## Overview of density, mean nearest-neighbour distance and lattice parameter c in crystals of space group Cmc2_1 that contain nitrogen

Values of density, mean nearest-neighbour distance and lattice parameter c were calculated for 6 crystals of space group Cmc2_1 that contain nitrogen using LDA in Quantum ESPRESSO and are tabulated here.

```
crystal  density (g/cm³)  mean nearest-neighbour distance (Å)  c (Å)
Al2InN3             5.03                                 1.92  5.170
Si2N2O              2.83                                 1.66  4.835
LiSi2N3             3.07                                 1.76  4.746
Al2GaN3             4.35                                 1.89  5.028
Ti2N2O              2.92                                 1.83  5.395
AlB2N3              3.56                                 1.62  4.358
```

- The lattice parameter c mostly increases along with the mean nearest-neighbour distance, with some exceptions.
- Al2InN3 is an exception to this: its mean nearest-neighbour distance is larger than that of Ti2N2O (1.92 Å against 1.83 Å), yet its lattice parameter c is smaller (5.170 Å against 5.395 Å).
- Across the table, Ti2N2O is at the top end of the lattice parameter c range with 5.395 Å, and AlB2N3 is at the bottom end with 4.358 Å.